Computed net spin moments per atom for a set of crystals of four elements

Calculated values (LAK, VASP 6.6.1) of the net spin moments per atom are tabulated for 10 crystals of four elements. Geometries: relaxed earlier with PBE+D3(BJ). Values of mean atomic mass follow directly from the chemical formula.

| crystal | structure | mean atomic mass (u) | net moment per atom (μB) |
|---|---|---|---|
| V4Te2Se3S3 | Pm | 66 | 0.32 |
| ZrHfV2Te8 | P2/m | 116 | 0.21 |
| NbVSn2S8 | P2/m | 53 | 0.17 |
| V2Pt3Se9S | P3m1 | 95 | 0.16 |
| VMoSe2S2 | P3m1 | 61 | 0.16 |
| VMoTe2S2 | P3m1 | 78 | 0.15 |
| VSbAs2Br2 | P-6m2 | 80 | 0.14 |
| TaReSe2S2 | P-6m2 | 98 | 0.12 |
| ReMo3Se3S5 | P3m1 | 73 | 0.08 |
| TiAl2PbO6 | P-3m1 | 41 | 0.02 |

Sorting by the net spin moment per atom gives no clear ordering of the mean atomic mass.